# Calculated values of maximum atomic spin moment and mean nearest-neighbour distance for films that contain aluminium

The table below lists the maximum atomic spin moment and mean nearest-neighbour distance of 11 films that contain aluminium, as they were calculated with PBE in the unnamed code.

```json
[
  {"crystal": "Al3Ni2Pt2Ru3(11-20)", "crystal structure": "–", "film": "8 Å, Ru at the surface", "max. spin moment of an atom (μB)": 0.2, "mean nearest-neighbour distance (Å)": 2.43},
  {"crystal": "Y5Mn5Al3Pb2(100)", "crystal structure": "–", "film": "10 Å, Pb at the surface", "max. spin moment of an atom (μB)": 2.7, "mean nearest-neighbour distance (Å)": 2.65},
  {"crystal": "KEuAl2Au2(010)", "crystal structure": "Cm", "film": "4.9 Å", "max. spin moment of an atom (μB)": 6.9, "mean nearest-neighbour distance (Å)": 2.79},
  {"crystal": "Al6Co5Ni5Cu4(110)", "crystal structure": "–", "film": "10 Å, Cu at the surface", "max. spin moment of an atom (μB)": 1.2, "mean nearest-neighbour distance (Å)": 2.44},
  {"crystal": "Mn2AlSb(100)", "crystal structure": "–", "film": "10 Å, Sb at the surface", "max. spin moment of an atom (μB)": 3.3, "mean nearest-neighbour distance (Å)": 2.56},
  {"crystal": "Ti2AlGa(110)", "crystal structure": "–", "film": "8 Å, Ga at the surface", "max. spin moment of an atom (μB)": 0.4, "mean nearest-neighbour distance (Å)": 2.78},
  {"crystal": "TiAl5Co(001)", "crystal structure": "–", "film": "13 Å, Ti at the surface", "max. spin moment of an atom (μB)": 0.1, "mean nearest-neighbour distance (Å)": 2.55},
  {"crystal": "Al5FeCo(100)", "crystal structure": "–", "film": "9 Å, Fe at the surface", "max. spin moment of an atom (μB)": 1.5, "mean nearest-neighbour distance (Å)": 2.47},
  {"crystal": "Al3Co2(0001)", "crystal structure": "–", "film": "12 Å, Co at the surface", "max. spin moment of an atom (μB)": 1.3, "mean nearest-neighbour distance (Å)": 2.49},
  {"crystal": "Al3Co3Ni2Pt2(11-20)", "crystal structure": "–", "film": "8 Å, Co at the surface", "max. spin moment of an atom (μB)": 1.9, "mean nearest-neighbour distance (Å)": 2.40},
  {"crystal": "Ti2AlPt(110)", "crystal structure": "–", "film": "8 Å, Pt at the surface", "max. spin moment of an atom (μB)": 0.7, "mean nearest-neighbour distance (Å)": 2.69}
]
```

The values of the mean nearest-neighbour distance were scattered without a clear pattern when set against the maximum atomic spin moment. The values of the maximum atomic spin moment spanned the range between TiAl5Co(001), with 0.1 μB, and KEuAl2Au2(010), with 6.9 μB.